Crystals that contain nickel: volume per atom and elastic constant C12

In the following table, 9 crystals that contain nickel are compared by their volume per atom and elastic constant C12. These values come from calculations with PBEsol in the unnamed plane-wave code.

```
crystal	structure	volume per atom (Å³)	C12 (GPa)
Ni7Cu	Fm-3m	10.48	184
GaNi5P	P4/mmm	11.17	164
AlNiCu2	P4/mmm	11.54	162
TiZnNi2	Heusler	12.12	166
AlNi2W	Heusler	12.51	221
TiNiGe	half-Heusler	14.57	109
Nb3Ni	Pm-3n	15.92	110
In3NiCu	P3m1	17.95	82
Ni3Sn2Te2	R-3m	18.62	61
```

- As a rough trend, the volume per atom is smaller for crystals whose elastic constant C12 is higher.
- AlNi2W departs from this tendency: its elastic constant C12 is higher than that of GaNi5P (221 GPa against 164 GPa), yet its volume per atom is larger (12.51 Å³ against 11.17 Å³).
- Among these crystals, the elastic constant C12 is highest for AlNi2W (221 GPa) and lowest for Ni3Sn2Te2 (61 GPa).